Net spin moments per atom of crystals that contain nickel

For 11 crystals that contain nickel, the net spin moments per atom below were computed with r2SCAN+rVV10 using the unnamed code. The crystal structures were relaxed beforehand with r2SCAN. The mean atomic mass follows directly from the formula.

| crystal | structure | net moment per atom (μB) | mean atomic mass (u) |
|---|---|---|---|
| Co2Ni4Pt3 | C2/m | 0.93 | 104 |
| Co3Ni3Ru | R3m | 1.21 | 65 |
| FeCo8Ni3 | P-31m | 1.62 | 59 |
| In2NiF4 | I4/mmm | 0.29 | 52 |
| NiWO4 | P2/c | 0.33 | 51 |
| Sr2NiTeO6 | I4/m | 0.20 | 46 |
| NbNiO4 | P2/c | 0.17 | 36 |
| TiNiO3 | R-3 | 0.40 | 31 |
| Ti2MnNiO6 | R3 | 0.30 | 31 |
| Mg4NiO5 | C2/m | 0.20 | 24 |
| LiNiP2O7 | C2 | 0.09 | 22 |

Where the net spin moment per atom is larger, the mean atomic mass tends to be higher too. The trend fails for TiNiO3 against In2NiF4. With the larger net spin moment per atom (0.40 μB against 0.29 μB), TiNiO3 has the lower mean atomic mass (31 u against 52 u). The 3 crystals that contain cobalt have a mean net spin moment per atom of 1.25 μB, the others one of 0.25 μB.